Crystals of four elements: calculated volume per atom and density of states near the Fermi level

For 6 crystals of four elements, the volume per atom and density of states near the Fermi level given in the table were obtained from r2SCAN calculations performed with the unnamed code. The mean atomic mass requires no calculation, as it is fixed by the chemical formula.

| crystal | volume per atom (Å³) | DOS within 0.2 eV of the Fermi level (states/eV per atom) | mean atomic mass (u) |
|---|---|---|---|
| AlInSbAs3 (Imm2) | 28.36 | 0.22 | 81.4 |
| ErNbInC (P6_3mc) | 18.19 | 0.36 | 96.7 |
| HfNiSi2Ge2 (C2) | 15.48 | 0.46 | 73.1 |
| RuMoSiC (P3m1) | 12.08 | 0.72 | 59.3 |
| Fe5Co2Ni2Pt (P4mm) | 11.96 | 0.66 | 71.0 |
| HfTa2Nb2C5 (R3m) | 11.41 | 0.27 | 78.6 |

The density of states near the Fermi level ranges from 0.22 states/eV per atom for AlInSbAs3 to 0.72 states/eV per atom for RuMoSiC. The mean atomic mass tends to decrease as the density of states near the Fermi level increases, so that crystals whose density of states near the Fermi level is higher mostly show a lower mean atomic mass. For ErNbInC and AlInSbAs3 the tendency does not hold. With 0.36 states/eV per atom, the density of states near the Fermi level of ErNbInC is higher than the 0.22 states/eV per atom of AlInSbAs3, yet its mean atomic mass, 96.7 u, is higher than 81.4 u.